Point defects in crystals that contain tin: maximum shift of a host atom and outward shift of the neighbours

Listed here are 8 point defects in crystals that contain tin with their maximum shift of a host atom and outward shift of the neighbours. The values come from calculations with MACE-MPA-0, run in MACE.

```
crystal       crystal structure                                                       defect  max. shift of a host atom (Å)  mean outward shift of neighbours (Å)
Si3Ge5Sn2                    C2                   Si vacancy (site 2 of 2), cell of 29 atoms                          0.389                                 -0.29
Ge2Sn4Te3Se3                 Pm                   Se vacancy (site 1 of 3), cell of 23 atoms                          1.621                                 -0.29
Si3Ge10Sn3                 Imm2  Ge-on-Sn antisite (next to 2 Ge and 2 Si), cell of 32 atoms                          0.127                                 -0.11
HfSnO4                     Cmmm                          Hf-on-Sn antisite, cell of 24 atoms                          0.011                                  0.00
SnPb3Se4                 Pmn2_1            Sn-on-Se antisite (site 2 of 3), cell of 32 atoms                          0.301                                  0.01
Mg14SnSb                   Amm2            Sb-on-Mg antisite (site 5 of 7), cell of 32 atoms                          0.223                                  0.03
Si2Ge3Sn                  I-4m2                          Ge-on-Si antisite, cell of 30 atoms                          0.061                                  0.05
Na4SnO4                     P-1                                 Sn vacancy, cell of 35 atoms                          0.832                                  0.36
```

Across these crystals, maximum shifts of a host atom and outward shifts of the neighbours vary without evident connection. Among the 4 crystals that contain germanium, the outward shift of the neighbours averages -0.16 Å. The remaining crystals average 0.10 Å.